**Crystals of space group Fm-3m: degree of spin polarisation near the Fermi level and net spin moment per atom**

Take 6 crystals of space group Fm-3m. Their degree of spin polarisation near the Fermi level and net spin moment per atom were worked out with TPSS in VASP, and that is what the table shows. The crystal structures were relaxed beforehand with PBEsol, and these calculations start from those structures. The mean atomic mass column is different from the others, since it comes straight from the formula rather than from any calculation.

```
crystal    degree of spin polarisation (%)  mean atomic mass (u)  net moment per atom (μB)
Cs2NaCoF6                           100.00                    46                     0.400
Cs2InCoF6                            94.20                    55                     0.214
Ba2TaRuO6                            91.54                    65                     0.101
Cs2CoCuF6                            80.03                    50                     0.372
Cs2CoAgF6                            69.95                    55                     0.334
SrRu2SnO6                             8.82                    50                     0.366
```

Cs2NaCoF6 comes out with the largest net spin moment per atom in the table, 0.400 μB, while Ba2TaRuO6 has the smallest, 0.101 μB. On the whole, the higher the mean atomic mass, the smaller the net spin moment per atom, as a rule rather than without fail.